The data set covers 6 crystals of three elements. For each of them the mean nearest-neighbour distance, minimum direct gap and density were calculated in VASP 6.6.1 with vdW-DF-cx+U, and the results are listed in the table.

| crystal | mean nearest-neighbour distance (Å) | minimum direct gap (eV) | density (g/cm³) |
|---|---|---|---|
| CaCO3 (R-3c) | 1.510 | 5.1 | 2.71 |
| MgCO3 (R-3c) | 1.458 | 5.6 | 3.00 |
| MgZnO2 (Cmmm) | 1.935 | 2.4 | 4.16 |
| ZnCdTe2 (R3m) | 2.675 | 0.8 | 5.78 |
| KLuTe2 (R-3m) | 3.139 | 2.2 | 5.81 |
| ZnCdO2 (R3m) | 1.972 | 0.2 | 6.53 |

Looking at the mean nearest-neighbour distance and the density side by side, the two tend to increase together: a larger mean nearest-neighbour distance mostly comes with a higher density. Set against MgCO3, CaCO3 breaks the pattern: with 1.510 Å its mean nearest-neighbour distance is larger than the 1.458 Å of MgCO3, but with 2.71 g/cm³ its density is lower than the 3.00 g/cm³ of MgCO3.